The table lists mean nearest-neighbour distance and layer spacing for 9 sheets that contain oxygen, calculated with SevenNet-l3i5+D3(BJ) in SevenNet.

```
crystal                form  mean nearest-neighbour distance (Å)  layer spacing (Å)
PtO2               5 layers                               2.0515             4.1300
ZnSn5O6            2 layers                               2.1526             4.7840
YIO                2 layers                               2.6203             9.1323
SnPb3O4            2 layers                               2.2219             5.8696
AgSO3F             2 layers                               1.6150             5.6055
ScGaO3             4 layers                               1.9159             6.7459
VOF                2 layers                               2.0072             5.7452
HfO2               3 layers                               2.1023             4.5865
SnO2     parallel, O over O                               2.1182             5.0832
```

The data show no clear dependence of layer spacing on mean nearest-neighbour distance.